# Point defects in crystals that contain calcium, with distance to the site's neighbours and gap between filled and empty levels

Given below are distance to the site's neighbours and gap between filled and empty levels of 8 point defects in crystals that contain calcium, as calculated with r2SCAN+D4 using the unnamed code.

```
crystal      crystal structure                     defect  mean distance to neighbours (Å)  gap between filled and empty levels (eV)
CaC2                      C2/m  B-doped, cell of 24 atoms                            1.361                                      1.10
CaZn3O4                    R3m                    6.25% F                            2.173                                      0.00
Ca2SiO4                 I4/mmm                   2.78% Se                            2.201                                      4.20
Ca2Ga2O5                  Ima2  S-doped, cell of 36 atoms                            2.244                                      2.51
CaCu2S2                  P-3m1  O-doped, cell of 45 atoms                            2.417                                      1.57
SrCa2F6                 I4/mmm                     10% In                            2.427                                      0.74
Ca3SiO                    Imma  S-doped, cell of 30 atoms                            2.589                                      0.53
Sr2Ca2BiSbO               I4mm  P-doped, cell of 35 atoms                            3.251                                      1.17
```

No consistent trend links the distance to the site's neighbours to the gap between filled and empty levels across these crystals. For CaZn3O4 with 6.25% F and Ca2SiO4 with 2.78% Se, the distance to the site's neighbours is nearly identical (2.173 Å, 2.201 Å), while the gap between filled and empty levels is clearly different (0.00 eV, 4.20 eV).